A table of mean nearest-neighbour distance and minimum optical phonon frequency for crystals of space group Pmm2 that contain oxygen

For 6 crystals of space group Pmm2 that contain oxygen, the mean nearest-neighbour distance and minimum optical phonon frequency were calculated with MACE-MPA-0 using MACE 0.3.16, and the results are given below.

| crystal | mean nearest-neighbour distance (Å) | min. optical phonon at Γ (cm⁻¹) |
|---|---|---|
| Sr2ZrPbO6 | 2.1905 | -36.5 |
| ScCuSeO | 2.1546 | 98.6 |
| Cu6B2C3O3 | 1.6783 | -168.7 |
| SrZr2PbO6 | 2.1707 | 50.3 |
| RbYSO | 2.4581 | 48.4 |
| Ba3CdSn4O12 | 2.1881 | -100.7 |

The mean nearest-neighbour distance does not follow the minimum optical phonon frequency in any clear way for these crystals. The largest mean nearest-neighbour distance belongs to RbYSO, at 2.4581 Å, while Cu6B2C3O3 has the smallest, at 1.6783 Å.

A negative entry in this phonon table represents an imaginary frequency. Where one appears, the structure cannot be stable in the given form.